We calculated the band gaps of 7 crystals that contain silver with HSE06@PBE, using GPAW 26.7.0, and collected the results in the table below. Prior to these calculations, the structures were relaxed with r2SCAN. The mean atomic mass in the table was obtained directly from the formula and not from the calculations.

| crystal | mean atomic mass (u) | band gap (eV) |
|---|---|---|
| Li5AgTe3 (P-62m) | 58 | 0.83 |
| Ag3PS4 (Pmn2_1) | 60 | 2.27 |
| Rb2LaAgCl6 (Fm-3m) | 63 | 4.88 |
| InAgO2 (R-3m) | 64 | 1.50 |
| Ag3PS3 (R3c) | 64 | 2.05 |
| Na5AgTe3 (P-62m) | 67 | 1.35 |
| AgBr (rock salt) | 94 | 1.94 |

No clear relation between the band gap and the mean atomic mass was found in this table. Of the crystals listed, Rb2LaAgCl6 had the largest band gap (4.88 eV) and Li5AgTe3 the smallest (0.83 eV).